**Results for crystals of space group P-3m1 that contain selenium: lattice parameter a and minimum direct gap**

For this part of the work we calculated the lattice parameter a and minimum direct gap of 6 crystals of space group P-3m1 that contain selenium, using vdW-DF-C09 as implemented in SIESTA 5.4.2, and the results are collected in the table below. No calculation stands behind the mean atomic mass, which we obtained from the formula of each crystal.

| crystal | a (Å) | minimum direct gap (eV) | mean atomic mass (u) |
|---|---|---|---|
| Al2Se3 | 3.6856 | 1.2 | 58.18 |
| HfSeS | 3.6639 | 1.1 | 96.51 |
| Sc2Ge2Se5 | 3.9163 | 0.9 | 70.00 |
| MgPb2TeSe2 | 4.2640 | 0.9 | 120.71 |
| Pb3Te2Se | 4.5084 | 0.7 | 159.30 |
| Sc2GeSb2Se7 | 3.9495 | 0.5 | 79.90 |

There is a general tendency for the minimum direct gap to be smaller where the lattice parameter a is larger, even if not every crystal follows it. This tendency does not hold everywhere. Al2Se3 has a larger lattice parameter a than HfSeS (3.6856 Å against 3.6639 Å), yet its minimum direct gap of 1.2 eV is larger than the 1.1 eV of HfSeS. Although the lattice parameter a of Sc2Ge2Se5 (3.9163 Å) is very close to that of Sc2GeSb2Se7 (3.9495 Å), the two differ clearly in minimum direct gap, with 0.9 eV against 0.5 eV. The lattice parameter a ranges from 3.6639 Å for HfSeS up to 4.5084 Å for Pb3Te2Se.